## Computed values of band gap, ionisation energy and electron affinity for films that contain oxygen

Using PBE+U in SIESTA, the band gap, ionisation energy and electron affinity were calculated for 11 films that contain oxygen, and these values make up the table below. These calculations start from crystal structures which had been relaxed with PBEsol beforehand.

| crystal | crystal structure | film | band gap (eV) | ionisation energy (eV) | electron affinity (eV) |
|---|---|---|---|---|---|
| TiO2(010) | Pbca | 9.2 Å | 3.1 | 7.8 | 4.728 |
| HfTiO4(110) | C2/m | 10.9 Å | 3.6 | 7.1 | 3.514 |
| V2O5(010) | Pmmn | 5.8 Å | 1.8 | 6.3 | 4.579 |
| AlCoO3(11-20) | R-3 | 7.2 Å | 0.7 | 6.3 | 5.554 |
| Sr2HfTiO6(100) | I4/m | 11.2 Å | 3.3 | 6.0 | 2.697 |
| ZrTiO4(100) | C2/m | 15.2 Å | 2.2 | 5.6 | 3.401 |
| LiCoO2(11-20) | P6_3mc | 5.6 Å | 0.6 | 4.9 | 4.303 |
| ScIn2Cu3O6(010) | C2/m | 9.8 Å | 0.9 | 4.5 | 3.615 |
| Cs2NiO2(110) | I4/mmm | 9.2 Å | 2.5 | 3.6 | 1.175 |
| NaCoO2(11-20) | R-3m | 7.2 Å | 0.7 | 3.5 | 2.731 |
| Ca3MnO4(010) | C2/m | 6.6 Å | 1.3 | 2.1 | 0.845 |

The electron affinity and the ionisation energy appear to be linked, since a larger electron affinity generally comes with a higher ionisation energy in this set. ScIn2Cu3O6(010) does not follow this trend, however: its electron affinity is larger than that of Sr2HfTiO6(100) (3.615 eV against 2.697 eV), yet its ionisation energy, 4.5 eV, is lower than the 6.0 eV of Sr2HfTiO6(100). In terms of electron affinity, Sr2HfTiO6(100) and NaCoO2(11-20) are almost the same (2.697 eV against 2.731 eV), whereas their ionisation energy is clearly different (6.0 eV against 3.5 eV).